## Crystals that contain manganese and their maximum atomic spin moment and volume per atom

The table lists the maximum atomic spin moment and volume per atom of 10 crystals that contain manganese. All values were calculated with r2SCAN in VASP 6.6.1.

```
crystal            structure  max. spin moment of an atom (μB)  volume per atom (Å³)
Mn2CdO4               I4_1/a                              3.75                11.957
MnFeO3                   R3c                              4.06                10.048
MnCrTe2               P4/mmm                              4.46                24.364
Mn3TeO6                  R-3                              4.54                12.097
BaMn3O4                 Cmmm                              4.07                15.387
MgMnO3      cubic perovskite                              2.66                 9.964
LiMnF3                   R-3                              4.60                10.936
MnSnO3                   R-3                              4.53                12.067
MnNi6Pt5              P4/mmm                              3.76                12.998
Sc5MnAl2C2            I4/mmm                              3.69                17.415
```

The volume per atom and the maximum atomic spin moment show no clear relation in this table. Of all crystals here, MnCrTe2 has the largest volume per atom, with 24.364 Å³. At the other end is MgMnO3, with 9.964 Å³.